Listed are 6 films with (10-10) faces and their work function and net spin moment per atom. The calculations used r2SCAN and were carried out in the unnamed code. Relaxation of the structures was done earlier, using PBE.

```json
[
  {"crystal": "Mn3Ga2InNi6(10-10)", "crystal structure": "P-3m1", "film": "10.8 Å", "work function (eV)": 4.266, "net moment per atom (μB)": 1.21},
  {"crystal": "CoRh(10-10)", "crystal structure": "R-3m", "film": "5.3 Å", "work function (eV)": 4.614, "net moment per atom (μB)": 1.57},
  {"crystal": "Mn3CdTe4(10-10)", "crystal structure": "P-3m1", "film": "3.7 Å", "work function (eV)": 4.676, "net moment per atom (μB)": 1.61},
  {"crystal": "Ni(10-10)", "crystal structure": "hcp", "film": "12.9 Å", "work function (eV)": 4.746, "net moment per atom (μB)": 0.74},
  {"crystal": "Sc4V3In2N9(10-10)", "crystal structure": "–", "film": "8 Å, In at the surface", "work function (eV)": 4.801, "net moment per atom (μB)": 0.13},
  {"crystal": "NiPd5(10-10)", "crystal structure": "P-3m1", "film": "9.6 Å", "work function (eV)": 4.837, "net moment per atom (μB)": 0.48}
]
```

Mn3CdTe4(10-10) has the largest net spin moment per atom in the table, 1.61 μB. The smallest net spin moment per atom belongs to Sc4V3In2N9(10-10), at 0.13 μB. As a rule here, the work function is smaller in crystals whose net spin moment per atom is larger. Not every crystal fits. Mn3CdTe4(10-10) has the larger net spin moment per atom (1.61 μB, against 1.21 μB for Mn3Ga2InNi6(10-10)) but the larger work function (4.676 eV, against 4.266 eV).